### Computed values: density of states near the Fermi level, density and mean nearest-neighbour distance of crystals that contain niobium

Quantum ESPRESSO 7.5 was used with vdW-DF3-opt1 to calculate the density of states near the Fermi level, density and mean nearest-neighbour distance of 7 crystals that contain niobium. The table gives the results. The column of mean atomic mass is not output of the calculations. It is taken from the formula.

```
crystal	structure	mean atomic mass (u)	DOS within 0.2 eV of the Fermi level (states/eV per atom)	density (g/cm³)	mean nearest-neighbour distance (Å)
TaNbSi	Fmmm	100.65	0.639	10.43	2.6008
Ta2Nb4C3	P-3m1	85.51	0.329	10.26	2.1862
Nb3In	P4/mmm	98.38	0.642	8.83	2.8543
Zr2Nb4C3	P-3m1	65.57	0.819	7.40	2.2130
Ti2Nb4C3	P-3m1	55.93	0.858	6.88	2.1594
Nb5Mo3	P4/mmm	94.05	0.773	9.36	2.7618
TaNb2Ge6	C222	89.17	0.395	9.26	2.6609
```

Crystals with a higher density of states near the Fermi level mostly have a lower density. Check TaNbSi and Ta2Nb4C3 for yourself. TaNbSi has the higher density of states near the Fermi level (0.639 states/eV per atom, against 0.329 states/eV per atom for Ta2Nb4C3), yet its density (10.43 g/cm³) is higher than that of Ta2Nb4C3 (10.26 g/cm³). Ti2Nb4C3 has the highest density of states near the Fermi level in the table, at 0.858 states/eV per atom. Ta2Nb4C3 has the lowest, at 0.329 states/eV per atom. Of the crystals listed, 3 contain tantalum. Their density of states near the Fermi level averages 0.454 states/eV per atom, against 0.773 states/eV per atom for the others.